## Computed values of effective hole mass, effective electron mass and band gap for crystals that contain oxygen

For 11 crystals that contain oxygen, the effective hole mass, effective electron mass and band gap were calculated with LDA in Elk 10.4.9, and the results are collected in the following table. All calculations were performed on structures that had been relaxed with PBEsol beforehand. Unlike the other quantities, the mean atomic mass follows from the formula and is not a calculated result.

| crystal | structure | hole mass (mₑ) | mean atomic mass (u) | electron mass (mₑ) | band gap (eV) |
|---|---|---|---|---|---|
| Ba4As2O | I4/mmm | 0.27 | 102.17 | 0.21 | 0.6 |
| HfO2 | fluorite | 0.71 | 70.16 | 0.79 | 3.6 |
| SnO2 | P4_2/nmc | 1.02 | 50.24 | 0.15 | 0.9 |
| Cu2O | Pn-3m | 0.35 | 47.70 | 0.95 | 0.6 |
| Ca4SbPO | I4mm | 0.32 | 47.01 | 0.23 | 1.0 |
| ZrO2 | fluorite | 0.71 | 41.07 | 0.74 | 3.3 |
| Na3BrO | Pm-3m | 1.28 | 32.97 | 0.28 | 1.8 |
| Na6BrClO2 | Fm-3m | 1.42 | 28.53 | 0.31 | 1.9 |
| TiO2 | fluorite | 0.58 | 26.62 | 0.65 | 1.0 |
| Na3ClO | Pm-3m | 1.53 | 24.08 | 0.34 | 2.0 |
| Li2O | antifluorite | 1.34 | 9.96 | 0.51 | 4.8 |

A tendency is seen for the effective hole mass to decrease as the mean atomic mass increases: crystals with a higher mean atomic mass mostly show a smaller effective hole mass. An exception is provided by HfO2 and Ca4SbPO. The mean atomic mass is higher for HfO2, at 70.16 u compared with 47.01 u, yet the effective hole mass of HfO2 is larger, at 0.71 mₑ compared with 0.32 mₑ. Among the crystals listed, Na3ClO has the largest effective hole mass, at 1.53 mₑ, whereas the smallest effective hole mass, 0.27 mₑ, belongs to Ba4As2O.